**Computed mean nearest-neighbour distance, minimum direct gap and density across crystals that contain sodium**

For this table we calculated the mean nearest-neighbour distance, minimum direct gap and density of 11 crystals that contain sodium, using PBE+D3 as implemented in Quantum ESPRESSO.

| crystal | structure | mean nearest-neighbour distance (Å) | minimum direct gap (eV) | density (g/cm³) |
|---|---|---|---|---|
| NaH | rock salt | 2.3728 | 4.737 | 1.49 |
| Na2O | Pn-3m | 2.1732 | 0.660 | 1.63 |
| NaS | P-62m | 2.5107 | 1.689 | 2.06 |
| NaNO2 | Imm2 | 1.5721 | 2.620 | 2.11 |
| NaCl | rock salt | 2.8295 | 5.066 | 2.14 |
| NaF | rock salt | 2.3289 | 6.213 | 2.76 |
| NaBr | rock salt | 2.9803 | 4.174 | 3.23 |
| NaZnCO3F | P-6m2 | 1.6417 | 1.914 | 3.42 |
| NaZnP | P4/nmm | 2.6171 | 0.989 | 3.61 |
| Na2ZnGeO4 | C222_1 | 1.9242 | 2.795 | 3.77 |
| Na2AuP | Cmcm | 2.6474 | 0.338 | 5.40 |

For these crystals, mean nearest-neighbour distance and density vary largely independently of each other. At the upper end of the mean nearest-neighbour distance range is NaBr, with 2.9803 Å. At the lower end is NaNO2, with 1.5721 Å.